Calculated maximum zone-centre phonon frequency without LO shift, mean nearest-neighbour distance, c-axis Drude plasma energy and basal-plane product of resistivity and mean free path of crystals that contain nitrogen

The following table gives calculated values for 11 crystals that contain nitrogen: the maximum zone-centre phonon frequency without LO shift, mean nearest-neighbour distance, c-axis Drude plasma energy and basal-plane product of resistivity and mean free path, obtained with PBE in VASP.

\begin{tabular}{lrrrrr}
\hline
crystal & structure & max. phonon at Γ, no LO shift (cm⁻¹) & mean nearest-neighbour distance (Å) & c-axis Drude plasma energy (eV) & basal-plane product of resistivity and mean free path (×10⁻¹⁶ Ω m²) \\
\hline
HfN & NiAs type & 642.25 & 2.303 & 7.611 & 27.304 \\
ZrHfN2 & P-6m2 & 631.31 & 2.278 & 6.882 & 27.726 \\
HfTiCN & P3m1 & 704.77 & 2.238 & 5.285 & 19.515 \\
TiMoN & R3m & 570.84 & 2.088 & 4.058 & 11.606 \\
HfTi2N3 & P-3m1 & 550.13 & 2.166 & 6.397 & 7.694 \\
HfTi2N3 & I4/mmm & 597.42 & 2.107 & 3.431 & 6.128 \\
Hf3CN2 & P-3m1 & 595.60 & 2.269 & 7.352 & 8.446 \\
NbCrN2 & P3m1 & 594.82 & 1.937 & 4.409 & 13.567 \\
HfN & rock salt & 486.75 & 2.267 & 9.159 & 6.631 \\
Zr2HfCN2 & I4mm & 553.65 & 2.286 & 4.528 & 8.797 \\
Ti2N & R-3m & 606.20 & 2.079 & 4.676 & 10.169 \\
\hline
\end{tabular}

The largest basal-plane product of resistivity and mean free path belongs to ZrHfN2, at 27.726 ×10⁻¹⁶ Ω m². The smallest basal-plane product of resistivity and mean free path belongs to HfTi2N3 (I4/mmm), at 6.128 ×10⁻¹⁶ Ω m². The basal-plane product of resistivity and mean free path mostly follows the maximum zone-centre phonon frequency without LO shift: crystals with a higher maximum zone-centre phonon frequency without LO shift generally show a larger basal-plane product of resistivity and mean free path. Compare HfTi2N3 (I4/mmm) with Zr2HfCN2: the maximum zone-centre phonon frequency without LO shift is higher for HfTi2N3 (I4/mmm) (597.42 cm⁻¹) than for Zr2HfCN2 (553.65 cm⁻¹), while the basal-plane product of resistivity and mean free path of HfTi2N3 (I4/mmm) (6.128 ×10⁻¹⁶ Ω m²) is smaller than that of Zr2HfCN2 (8.797 ×10⁻¹⁶ Ω m²). This is an exception to the tendency.